## Calculated lattice parameter a, formation energy and density of crystals with the Heusler structure

For 7 crystals with the Heusler structure, the lattice parameter a, formation energy and density were calculated with SIESTA at the vdW-DF-C09 level. The results are given in the table. The mean atomic mass is not a result of the calculations but follows directly from the chemical formula.

| crystal | mean atomic mass (u) | a (Å) | formation energy (eV/atom) | density (g/cm³) |
|---|---|---|---|---|
| MnAlCu2 | 52 | 5.839 | -0.11 | 7.0 |
| TiCo2Sn | 71 | 6.025 | -0.39 | 8.6 |
| TaCo2Sn | 104 | 6.106 | -0.14 | 12.2 |
| ZrCo2Sn | 82 | 6.221 | -0.41 | 9.0 |
| LiMg2Ag | 41 | 6.613 | -0.20 | 3.8 |
| Cs2HgSe | 136 | 8.322 | -0.96 | 6.3 |
| Cs2HgTe | 149 | 8.653 | -0.91 | 6.1 |

The largest lattice parameter a in the table is found for Cs2HgTe (8.653 Å), and the smallest for MnAlCu2 (5.839 Å). Where the formation energy is higher, the lattice parameter a is mostly smaller. Not every pair fits. For TaCo2Sn the formation energy is -0.14 eV/atom and the lattice parameter a is 6.106 Å. For TiCo2Sn they are -0.39 eV/atom and 6.025 Å. The lattice parameter a of TaCo2Sn is larger, although its formation energy is higher.